### Calculated values of volume per atom and density for crystals that contain sodium

Using SevenNet, we computed the volume per atom and density of 10 crystals that contain sodium at the SevenNet-0+D3(BJ) level. The results are listed in the table. The mean atomic mass is included for reference and is fixed by the formula, independent of the calculations.

```
crystal        structure  volume per atom (Å³)  mean atomic mass (u)  density (g/cm³)
NaCO2             P2_1/c                  11.8                  16.7             2.36
NaNbO3               R3c                  12.2                  32.8             4.45
NaGaO2            Pna2_1                  13.3                  31.2             3.89
Na2PdF6            Fm-3m                  13.7                  29.6             3.59
NaLaZr2O6           Pmma                  13.7                  44.0             5.33
NaNbSb2O6           P4mm                  14.7                  45.5             5.16
Na2Sr6BiSbO12        R-3                  15.0                  49.7             5.49
RbNaF2              R-3m                  17.0                  36.6             3.57
NaNbS3               R3c                  21.6                  42.4             3.26
NaI            rock salt                  31.7                  74.9             3.93
```

- A higher mean atomic mass is, for most of the crystals, accompanied by a larger volume per atom.
- For NaNbO3 and Na2PdF6 the trend is reversed: NaNbO3 has the higher mean atomic mass of the two (32.8 u against 29.6 u), while its volume per atom is smaller (12.2 Å³ against 13.7 Å³).
- The same kind of exception also holds for NaLaZr2O6 and RbNaF2, where the mean atomic mass of NaLaZr2O6 (44.0 u) is higher than that of RbNaF2 (36.6 u), although the volume per atom of NaLaZr2O6 (13.7 Å³) is smaller than the 17.0 Å³ of RbNaF2.
- The largest volume per atom in the table belongs to NaI (31.7 Å³) and the smallest volume per atom to NaCO2 (11.8 Å³).
- The 6 crystals that contain oxygen have a mean volume per atom of 13.4 Å³, compared with 21.0 Å³ for the remaining crystals.